The table below lists the minimum direct gaps of 11 crystals of four elements, calculated with r2SCAN in the unnamed plane-wave code. For the relaxation of the structures, which was done first, PBE was used. As a quantity determined by the formula, the mean atomic mass is not among the calculated results.

| crystal | mean atomic mass (u) | minimum direct gap (eV) |
|---|---|---|
| Ti2SnPbO6 (P4/mmm) | 51.76 | 1.556 |
| LuYAl2O6 (P4/mmm) | 41.38 | 4.153 |
| LuAgSO (I-4m2) | 82.72 | 1.804 |
| MgZn4SnO6 (P3m1) | 41.71 | 0.666 |
| AlIn3B2P6 (Cm) | 48.24 | 0.873 |
| LiCuB2C2 (P-3m1) | 19.35 | 1.293 |
| Ba2SrTi3O9 (Pmm2) | 43.32 | 2.787 |
| Li4CuAgSb2 (R3m) | 55.34 | 0.820 |
| La2ScAlO6 (P4/mmm) | 44.58 | 3.420 |
| Zn6Al3GaO12 (Cm) | 33.41 | 1.984 |
| SrTi2SnO6 (R32) | 39.81 | 1.555 |

The largest minimum direct gap belongs to LuYAl2O6 (4.153 eV), the smallest to MgZn4SnO6 (0.666 eV). A trend linking the minimum direct gap to the mean atomic mass cannot be discerned among these values. Taken as a group, the 8 crystals that contain oxygen average 2.241 eV in minimum direct gap. The others average 0.995 eV.